**Comparing defect formation energy and density of states near the Fermi level among point defects in crystals that contain carbon**

For 16 point defects in crystals that contain carbon, the defect formation energy and density of states near the Fermi level were computed with LDA. The program used was Quantum ESPRESSO. The table summarises the results.

```
crystal	crystal structure	defect	defect formation energy (eV)	DOS within 0.4 eV of the Fermi level (states/eV per atom)
TaNbWC3	I4mm	Ta-on-Nb antisite, cell of 30 atoms	-0.163	0.4
Hf5CN4	R-3m	N vacancy (site 1 of 2), cell of 29 atoms	3.943	0.3
Ti2CN	R-3m	N-on-C antisite, cell of 32 atoms	-2.627	0.3
NbSiC2	P3m1	Nb vacancy (site 1 of 2), cell of 31 atoms	4.251	0.2
Ti3NbC4	R-3m	C vacancy (next to 6 Ti), cell of 31 atoms	0.935	0.3
Si2GeC	Cm	Si-on-C antisite (site 3 of 3), cell of 36 atoms	-0.082	0.1
Zr2AlC	P6_3/mmc	Al interstitial, cell of 33 atoms	-1.047	0.4
LaB4C2	P4/mmm	B vacancy, cell of 27 atoms	-0.686	0.3
NbW2CN2	P-6m2	N vacancy, cell of 23 atoms	3.898	0.3
HfTi2CN2	P-3m1	C vacancy, cell of 23 atoms	1.305	0.3
VBC	P-6m2	B interstitial, cell of 37 atoms	2.729	0.5
Si4Ge2SnC3	R3m	Ge-on-Si antisite (site 2 of 4), cell of 30 atoms	0.252	0.1
Nb3CN2	R32	C-on-N antisite, cell of 24 atoms	2.768	0.4
Ti4AlInC2	P-6m2	C vacancy, cell of 31 atoms	3.348	0.5
Zr4HfCN4	R-3m	Zr vacancy (next to 6 N), cell of 29 atoms	3.914	0.2
TaNbVC3	P3m1	V vacancy, cell of 23 atoms	5.037	0.3
```

The defect formation energy ranges from -2.627 eV for the N-on-C antisite in Ti2CN to 5.037 eV for the V vacancy in TaNbVC3. We find no clear connection between defect formation energy and density of states near the Fermi level among these crystals.

We treat only neutral defects, and we compute their energies for atoms exchanged with the pure elements.